**Results for crystals of space group P3m1 that contain carbon: density and lattice parameter a**

Using VASP with rev-vdW-DF2, we calculated the density and lattice parameter a of 9 crystals of space group P3m1 that contain carbon. The table summarizes the values. The mean atomic mass in the table is not a result of the calculations. It follows directly from the formula.

```
crystal      mean atomic mass (u)  density (g/cm³)   a (Å)
GePb2C                        125              9.1  3.4173
SiPb4C3                       112              8.8  3.7172
Mo3Sn2Pb2C3                    98              8.4  3.3963
GePbCO                         77              7.9  3.3295
SnAs2Se5C                      75              5.8  3.7977
Ge2SnC3                        50              6.0  2.9659
Si5Ge3Sn3C5                    48              4.9  3.3729
Si7Ge4PbC4                     46              4.9  3.0734
Si7PbC4                        38              4.4  3.1597
```

Of the crystals in the table, SnAs2Se5C has the largest lattice parameter a, at 3.7977 Å, and Ge2SnC3 has the smallest, at 2.9659 Å. In most cases, a larger lattice parameter a goes together with a higher mean atomic mass. One exception: SnAs2Se5C has a larger lattice parameter a than GePb2C (3.7977 Å against 3.4173 Å), while the mean atomic mass of SnAs2Se5C is lower (75 u against 125 u). A further exception appears for Si7PbC4 and Ge2SnC3. Although the lattice parameter a of Si7PbC4 (3.1597 Å) is larger than that of Ge2SnC3 (2.9659 Å), the mean atomic mass of Si7PbC4, 38 u, is lower than the 50 u found for Ge2SnC3. The lattice parameter a of Mo3Sn2Pb2C3 (3.3963 Å) is close to that of Si5Ge3Sn3C5 (3.3729 Å), but the mean atomic mass is clearly different, at 98 u against 48 u. The 5 crystals that contain germanium have a mean lattice parameter a of 3.2318 Å. For the others, the mean is 3.5177 Å.